# Lutetium vacancies: calculated maximum shift of a host atom, outward shift of the neighbours and defect formation energy

This table collects PBE results for the maximum shift of a host atom, outward shift of the neighbours and defect formation energy of 9 lutetium vacancies. I performed the calculations with VASP 6.6.1.

| crystal | crystal structure | defect | max. shift of a host atom (Å) | mean outward shift of neighbours (Å) | defect formation energy (eV) |
|---|---|---|---|---|---|
| Lu2CdS4 | spinel | Lu vacancy, cell of 27 atoms | 1.0 | 0.26 | 8.08 |
| Li2LuIn | Heusler | Lu vacancy, cell of 31 atoms | 0.4 | -0.39 | 0.29 |
| RbLuO2 | R-3m | Lu vacancy, cell of 27 atoms | 0.4 | 0.36 | 11.63 |
| LuF3 | P-3c1 | Lu vacancy, cell of 23 atoms | 0.3 | 0.15 | 2.37 |
| LuAlO3 | Cm | Lu vacancy (7-fold site), cell of 29 atoms | 0.3 | 0.21 | 11.73 |
| Lu2Al3Fe | R-3m | Lu vacancy, cell of 23 atoms | 0.2 | 0.00 | 2.21 |
| RbLuSe2 | R-3m | Lu vacancy, cell of 27 atoms | 0.2 | 0.14 | 8.06 |
| LuAu | CsCl type | Lu vacancy, cell of 31 atoms | 0.2 | 0.15 | 0.35 |
| LuS | rock salt | Lu vacancy, cell of 31 atoms | 0.0 | -0.02 | 0.16 |

I find the highest defect formation energy for the Lu vacancy in LuAlO3 and the lowest for the Lu vacancy in LuS, at 11.73 eV and 0.16 eV respectively. As a rule, though not without exceptions, the crystals with a larger outward shift of the neighbours are also those whose defect formation energy is higher. An exception: the Lu vacancy in LuAu has a larger outward shift of the neighbours than the Lu vacancy in RbLuSe2 (0.15 Å against 0.14 Å), yet its defect formation energy of 0.35 eV is lower than the 8.06 eV of the Lu vacancy in RbLuSe2.